The table lists mean nearest-neighbour distance and density of states near the Fermi level for 13 crystals of space group P-6m2, calculated with PBE in VASP. Mean atomic mass is fixed by the formula and is not a calculated quantity.

```
crystal     mean nearest-neighbour distance (Å)  mean atomic mass (u)  DOS within 0.2 eV of the Fermi level (states/eV per atom)
AgAu4Sb                                   2.796                169.59                                                        0.3
Cu2SnBi                                   2.656                113.70                                                        0.4
In2Cu2AgAu                                2.713                110.26                                                        0.2
HfWC2                                     2.153                 96.59                                                        0.3
Y6MgAg                                    3.373                 83.20                                                        1.5
YCo4Ni                                    2.498                 63.89                                                        1.4
V4ZnPbC2                                  2.246                 62.55                                                        0.8
Al3Cu3Rh2                                 2.458                 59.68                                                        0.4
Na2SnPbO4                                 2.195                 54.49                                                        0.1
Nb2CO                                     2.251                 53.46                                                        0.1
Sc2CuSnN4                                 2.083                 41.02                                                        0.4
Al6CoRh                                   2.474                 40.47                                                        0.2
AlBC                                      1.965                 16.60                                                        0.2
```

Mean nearest-neighbour distance: maximum 3.373 Å (Y6MgAg), minimum 1.965 Å (AlBC). The table shows a tendency toward a larger mean nearest-neighbour distance in crystals with a higher mean atomic mass. One exception: HfWC2, with mean atomic mass 96.59 u, has a mean nearest-neighbour distance of 2.153 Å, while Al6CoRh, with mean atomic mass 40.47 u, has 2.474 Å. So HfWC2 has the higher mean atomic mass but its mean nearest-neighbour distance is smaller.